# Calculated distance to the site's neighbours and change in volume per atom of point defects in crystals that contain selenium

For 12 point defects in crystals that contain selenium, the table gives the distance to the site's neighbours and change in volume per atom as PBE+D3(BJ) calculations in VASP yield them.

| crystal | crystal structure | defect | mean distance to neighbours (Å) | change in volume (%) |
|---|---|---|---|---|
| Mo2SeS3 | Pmn2_1 | 25% Sb | 2.65 | 7.1 |
| WMoSe4 | P-3m1 | 16.7% Bi | 2.81 | 3.5 |
| BiSb3Se6 | R3m | 4.17% Br | 2.97 | 1.4 |
| W2Mo2Se5S3 | P3m1 | Sc-doped, cell of 36 atoms | 2.60 | 1.3 |
| Ta2PdSe2S4 | Cm | 16.7% Hf | 2.63 | 1.1 |
| Li3LaSeC | P3m1 | As-doped, cell of 24 atoms | 2.58 | 0.3 |
| TaSnSe4 | P-3m1 | Nb-doped, cell of 24 atoms | 2.64 | -0.1 |
| Sn4Se3S5 | P3m1 | 8.33% Ta | 2.48 | -0.3 |
| HfSeS | P2/m | Nb-doped, −3% biaxial strain in the (100) plane, cell of 24 atoms | 2.52 | -0.4 |
| TaWTe2Se2 | P3m1 | Bi-doped, cell of 24 atoms | 3.02 | -0.5 |
| HfSnSe3S | P3m1 | Sb-doped, cell of 24 atoms | 2.94 | -0.8 |
| WMo2Se6 | Cm | As-doped, cell of 27 atoms | 2.55 | -1.2 |

Knowing the distance to the site's neighbours of a crystal here tells little about its change in volume per atom. At the top of the range in distance to the site's neighbours stands Bi-doped TaWTe2Se2 with 3.02 Å. At the bottom stands Sn4Se3S5 with 8.33% Ta with 2.48 Å. Mo2SeS3 with 25% Sb and Ta2PdSe2S4 with 16.7% Hf have nearly the same distance to the site's neighbours, 2.65 Å and 2.63 Å, but their change in volume per atom differs clearly: 7.1 % against 1.1 %.